Each row is one of 8 crystals of three elements, with its minimum direct gap and volume per atom as calculated with BLYP in VASP.

```
crystal          structure  minimum direct gap (eV)  volume per atom (Å³)
SnPbO3    cubic perovskite                    1.582                 14.50
AlInO3                  Cc                    2.135                 15.88
Mg3BeTe4             P-43m                    2.284                 32.55
SnSiO4               F-43m                    2.575                 23.18
Si2SnO6               C222                    3.000                 16.89
Si3SnO8               Immm                    3.026                  9.42
Al3GaO6                 R3                    4.478                  9.28
HfSiO4               F-43m                    4.765                 23.74
```

As for volume per atom and minimum direct gap, I can't see a clear link between them in these numbers. Similar volume per atom doesn't mean similar minimum direct gap, as Si3SnO8 (9.42 Å³) and Al3GaO6 (9.28 Å³) show with a minimum direct gap of 3.026 eV and 4.478 eV respectively.